Calculated Young's modulus, band gap and mean nearest-neighbour distance of crystals of three elements

For each of 11 crystals of three elements, the table gives Young's modulus, band gap and mean nearest-neighbour distance. The values come from calculations with AM05, carried out in SIESTA 5.4.2.

```
crystal          Young's modulus (GPa)  band gap (eV)  mean nearest-neighbour distance (Å)
LiBiCl6 (R-3)                       18          0.223                                2.562
ReTeS (F-43m)                      114          0.000                                2.494
LiBiF6 (R-3)                        50          2.176                                2.037
K2ICl (P4/mmm)                      18          4.446                                3.412
Cd2SeS (P-4m2)                      46          0.938                                2.555
Ta3MoC4 (Pm-3m)                    561          0.000                                2.206
Hg3PbS4 (P-43m)                     31          0.866                                2.587
TaNbC2 (P4/mmm)                    528          0.000                                2.219
TiSnO3 (P4mm)                       97          1.042                                1.962
K4I3Cl (Pm-3m)                      16          4.256                                3.498
InPbI3 (Cmcm)                       14          1.783                                3.247
```

- Crystals with a larger mean nearest-neighbour distance tend to have a lower Young's modulus.
- The tendency does not hold in every case. Compare ReTeS and LiBiF6: the former has the larger mean nearest-neighbour distance (2.494 Å against 2.037 Å), but its Young's modulus is higher (114 GPa against 50 GPa).
- Likewise, Ta3MoC4 has a larger mean nearest-neighbour distance than TiSnO3 (2.206 Å and 1.962 Å), but a higher Young's modulus (561 GPa and 97 GPa).
- The highest Young's modulus in the table belongs to Ta3MoC4 (561 GPa), the lowest Young's modulus to InPbI3 (14 GPa).